## A table of volume per atom and density for crystals of two elements

For 9 crystals of two elements, the volume per atom and density were computed with PBE in VASP 6.6.1, and the results appear in the table. The mean atomic mass in the table was not a result of the calculations. It followed directly from the chemical formula.

```
crystal   structure  volume per atom (Å³)  density (g/cm³)  mean atomic mass (u)
CsRe3        P4/mmm                 18.06             15.9                 172.9
MgW         WC type                 17.40              9.9                 104.1
Ge5Sn         P-62m                 25.63              5.2                  80.3
In3O2          R-3m                 19.27              6.5                  75.3
BaH       rock salt                 25.02              4.6                  69.2
TaSi3    Cu3Au type                 14.74              7.5                  66.3
MoS2           C2/c                 21.68              4.1                  53.4
Mg5Re        P4/mmm                 25.00              3.4                  51.3
SrSi3      P6_3/mmc                 21.49              3.3                  43.0
```

Broadly, the crystals with the higher mean atomic masses were also those with the higher densities. The tendency did not hold for Ge5Sn and TaSi3. Although Ge5Sn had the higher mean atomic mass, 80.3 u against 66.3 u, its density was lower (5.2 g/cm³ against 7.5 g/cm³). The lower density of Ge5Sn came entirely from how much room its atoms took up: 25.63 Å³ per atom, while TaSi3 needed only 14.74 Å³. That outweighed the heavier atoms of Ge5Sn, because density is mean atomic mass divided by volume per atom. The density ranged from 3.3 g/cm³ for SrSi3 to 15.9 g/cm³ for CsRe3.